The table lists the maximum shift of a host atom and defect formation energy of 8 nitrogen interstitials, calculated with MACE-MPA-0 in MACE 0.3.16.

```
crystal     crystal structure                            defect  max. shift of a host atom (Å)  defect formation energy (eV)
NbB2                   P6/mmm  N interstitial, cell of 25 atoms                           0.23                          3.29
Al2Ga3InN6                 Cm  N interstitial, cell of 25 atoms                           0.73                          3.27
Sc3InN4                I4/mmm  N interstitial, cell of 33 atoms                           0.56                          3.24
B6PN5                    P31m  N interstitial, cell of 37 atoms                           0.56                          3.09
NbC                 rock salt  N interstitial, cell of 55 atoms                           0.43                          3.07
MnCoNi6                P4/mmm  N interstitial, cell of 33 atoms                           0.08                          0.38
Al                        hcp  N interstitial, cell of 37 atoms                           0.21                         -1.17
Ti7TaC4                   R3m  N interstitial, cell of 25 atoms                           0.07                         -3.76
```

The N interstitial in Al2Ga3InN6 has the largest maximum shift of a host atom in the table (0.73 Å), and the N interstitial in Ti7TaC4 has the smallest maximum shift of a host atom (0.07 Å). The defect formation energy follows the maximum shift of a host atom in most cases: a larger maximum shift of a host atom, a higher defect formation energy. The trend does not hold for the N interstitial in B6PN5 compared with the N interstitial in NbB2. With a maximum shift of a host atom of 0.56 Å against 0.23 Å, the N interstitial in B6PN5 still has the lower defect formation energy, 3.09 eV against 3.29 eV. All defects are neutral. Energies refer to exchange of atoms with the pure elements.